The table below collects the lattice parameter a and band gap for 6 crystals of space group P4/mmm that contain lead, computed with BLYP in SIESTA. As for the mean atomic mass, that's read straight off the formula rather than computed.

\begin{tabular}{lrrr}
\hline
crystal & mean atomic mass (u) & a (Å) & band gap (eV) \\
\hline
TiSnPb2O6 & 67.7 & 4.134 & 1.319 \\
Na2Li4HgPb & 60.2 & 5.026 & 0.000 \\
TaPb2BiO6 & 90.0 & 4.355 & 0.000 \\
HfTiPb2O6 & 73.7 & 4.134 & 1.651 \\
ZrTiPb2O6 & 64.9 & 4.152 & 1.634 \\
NbSnPb2O6 & 72.2 & 4.212 & 0.000 \\
\hline
\end{tabular}

Broadly, crystals with a larger band gap have a smaller lattice parameter a, though not every pair follows this. One exception is ZrTiPb2O6 against TiSnPb2O6: ZrTiPb2O6 has the larger band gap (1.634 eV against 1.319 eV), yet its lattice parameter a is larger, 4.152 Å against 4.134 Å. If we take just the 3 crystals that contain titanium, their lattice parameter a averages 4.140 Å, against 4.531 Å for the other crystals.